# Table of effective hole mass and band gap for crystals that contain scandium

The table lists 10 crystals that contain scandium. For each, it gives the effective hole mass and band gap. All values were calculated with PBEsol in FLEUR. Not all of these crystals may be possible to make. Calculations of this kind cannot tell. Some are known only on paper.

| crystal | structure | hole mass (mₑ) | band gap (eV) |
|---|---|---|---|
| ScTaO4 | Cmmm | 2.0 | 2.59 |
| ScAgO2 | P6_3/mmc | 1.5 | 2.23 |
| ScTaO4 | P-4m2 | 1.3 | 2.55 |
| ScAlIn2N4 | R-3m | 0.6 | 1.70 |
| YSc2GaN4 | Cm | 0.5 | 0.56 |
| Sc3GaN4 | C2/m | 0.5 | 0.50 |
| YSc4AlIn2N8 | Pm | 0.5 | 0.84 |
| Sc3BiN4 | C2/m | 0.4 | 0.57 |
| YSc3InN5 | R3m | 0.4 | 0.47 |
| ScBiN2 | C2/m | 0.4 | 0.31 |

The band gap tends to follow the effective hole mass. Crystals whose effective hole mass is larger mostly have a band gap that is larger. Sc3GaN4 and Sc3BiN4 break this trend. Sc3GaN4 has the larger effective hole mass of the two, 0.5 mₑ against 0.4 mₑ. Yet its band gap is smaller: 0.50 eV against 0.57 eV.

Among these crystals, ScTaO4 (Cmmm) has the largest band gap. ScBiN2 has the smallest one. 3 of the crystals contain oxygen. Their mean band gap is 2.46 eV. For the others it is 0.71 eV.